# Table of band gaps for a set of crystals that contain titanium

For 19 crystals that contain titanium, the band gaps have been calculated with B3LYP, using VASP. The results are collected in the table below. All calculations start from structures that had previously been relaxed with PBEsol. It should be stated that the mean atomic mass follows from the formula alone and is not a calculated quantity.

| crystal | structure | mean atomic mass (u) | band gap (eV) |
|---|---|---|---|
| TiGeO4 | P-4m2 | 30.7 | 3.98 |
| TiO2 | Pbcn | 26.6 | 4.38 |
| PbTiO3 | cubic perovskite | 60.6 | 3.07 |
| TiO2 | fluorite | 26.6 | 2.90 |
| Hf3TiO8 | Cmmm | 59.3 | 4.48 |
| Mg2TiO4 | Imma | 22.9 | 4.53 |
| TiSnPb2O6 | Imm2 | 67.7 | 4.43 |
| TiSi3O8 | Cmmm | 21.7 | 3.86 |
| BaSrTi2O6 | Pmm2 | 41.7 | 3.77 |
| Ba2TiSnO6 | P4/mmm | 53.7 | 4.18 |
| Ba2TiPbO6 | P4mm | 62.6 | 2.75 |
| TiSnSe4O12 | P-1 | 37.5 | 4.42 |
| TiSi4GeN8 | F-43m | 24.6 | 4.80 |
| HfTiO4 | C2/m | 48.4 | 4.58 |
| Ba3ZrTi2O9 | Pmm2 | 49.5 | 3.96 |
| Ba2TiSnO6 | P4mm | 53.7 | 4.39 |
| HfTiO4 | Pmc2_1 | 48.4 | 4.59 |
| SrTiO3 | cubic perovskite | 36.7 | 3.58 |
| ZrTi3O8 | Cmmm | 30.2 | 3.71 |

The band gap ranges from 2.75 eV for Ba2TiPbO6 to 4.80 eV for TiSi4GeN8. A comparison of band gap and mean atomic mass across the table reveals no clear trend.